Below are 12 crystals of space group R3m that contain tin with their maximum zone-centre phonon frequency without LO shift and density, all computed with r2SCAN using VASP.

| crystal | max. phonon at Γ, no LO shift (cm⁻¹) | density (g/cm³) |
|---|---|---|
| SnPb3Te4 | 79.0 | 7.5 |
| SnPbSeS | 185.9 | 6.8 |
| CdSnSeS | 197.1 | 5.9 |
| GeSnTeS | 213.5 | 5.4 |
| GeSnSeS | 234.9 | 5.1 |
| Si2GeSn | 390.2 | 4.2 |
| Si6SnPb | 447.6 | 4.3 |
| Si3Sn | 473.6 | 3.6 |
| Si6GeSn | 482.4 | 3.4 |
| Si7Sn3 | 486.1 | 3.8 |
| MgSnN2 | 679.0 | 5.0 |
| SiSnC2 | 873.6 | 5.2 |

Of all entries, SiSnC2 reaches the highest maximum zone-centre phonon frequency without LO shift, 873.6 cm⁻¹, while SnPb3Te4 has the lowest maximum zone-centre phonon frequency without LO shift, 79.0 cm⁻¹. A higher maximum zone-centre phonon frequency without LO shift generally goes with a lower density here, though not in every case. Not every pair fits. Although the maximum zone-centre phonon frequency without LO shift of SiSnC2 is higher than that of Si2GeSn (873.6 cm⁻¹, 390.2 cm⁻¹), its density, 5.2 g/cm³, is higher than the 4.2 g/cm³ of Si2GeSn. Crystals that contain sulfur (4 in the table) average 207.8 cm⁻¹ in maximum zone-centre phonon frequency without LO shift, while the others average 488.9 cm⁻¹.